We calculated the work function and density of states near the Fermi level of 16 films with (110) faces with PBE in VASP. The results are collected in the table. The structures used here had been relaxed with PBEsol in a previous step.

| crystal | crystal structure | film | work function (eV) | DOS within 0.2 eV of the Fermi level (states/eV per atom) |
|---|---|---|---|---|
| RuOsB4(110) | Pmm2 | 12.2 Å | 5.4 | 0.299 |
| IrRu(110) | P4/mmm | 9.5 Å | 5.2 | 1.292 |
| MoC(110) | zinc blende | 11.5 Å | 4.8 | 0.538 |
| V(110) | bcc | 12.6 Å | 4.8 | 1.631 |
| Al4Pt(110) | I4/m | 13.1 Å | 4.4 | 0.394 |
| WSi2(110) | I4/mmm | 9.1 Å | 4.3 | 0.485 |
| Ti2CuAg(110) | P4mm | 4.5 Å | 4.2 | 1.310 |
| TaC(110) | – | 8 Å, Ta at the surface | 4.1 | 0.335 |
| ScInCu2(110) | Heusler | 6.7 Å | 4.1 | 0.640 |
| ScBi(110) | rock salt | 14.7 Å | 4.0 | 0.306 |
| NbC(110) | rock salt | 11.0 Å | 3.8 | 0.393 |
| NbWSi4(110) | – | 9 Å, Nb at the surface | 3.7 | 0.585 |
| ScNbGa2(110) | P4/mmm | 10.2 Å | 3.7 | 0.723 |
| YRh(110) | CsCl type | 4.8 Å | 3.4 | 0.570 |
| TiN(110) | rock salt | 5.9 Å | 3.3 | 0.490 |
| Li2ScAg2(110) | C2/m | 6.9 Å | 2.9 | 0.708 |

- Within this set, knowing the density of states near the Fermi level of a crystal says little about its work function.
- RuOsB4(110) shows the largest work function in the table, 5.4 eV, while Li2ScAg2(110) shows the smallest, 2.9 eV.
- The 4 crystals that contain scandium have a mean work function of 3.7 eV. For the others, the mean is 4.3 eV.